## Overview of bulk modulus and volume per atom in crystals that contain zirconium

For 10 crystals that contain zirconium, the bulk modulus and volume per atom were calculated with PET-OMat-S in UPET. The results are given below.

| crystal | structure | bulk modulus (GPa) | volume per atom (Å³) |
|---|---|---|---|
| ZrTi3CrN5 | Cm | 230 | 10.051 |
| ZrHfTi2N2 | Cmmm | 186 | 14.127 |
| ZrTiRe4 | P6_3mc | 252 | 17.008 |
| ZrHfMo2O8 | Pmmm | 251 | 10.737 |
| SrZrGa2Pb2 | Amm2 | 40 | 27.281 |
| ZrTiAs2 | P-6m2 | 117 | 19.021 |
| ZrWSi4 | Amm2 | 146 | 15.400 |
| ZrAl3 | I4/mmm | 100 | 17.453 |
| ZrHfN2 | Fdd2 | 237 | 11.935 |
| ZrPd5 | F-43m | 159 | 16.613 |

The volume per atom mostly decreases as the bulk modulus increases, with some exceptions. One exception is ZrTiRe4 compared with ZrTi3CrN5. Its bulk modulus of 252 GPa exceeds the 230 GPa of ZrTi3CrN5, while its volume per atom of 17.008 Å³ is larger than the 10.051 Å³ of ZrTi3CrN5. The 3 crystals that contain hafnium have a mean bulk modulus of 225 GPa, against 149 GPa for the others. Across the table, ZrTiRe4 is at the top end of the bulk modulus range with 252 GPa, and SrZrGa2Pb2 is at the bottom end with 40 GPa.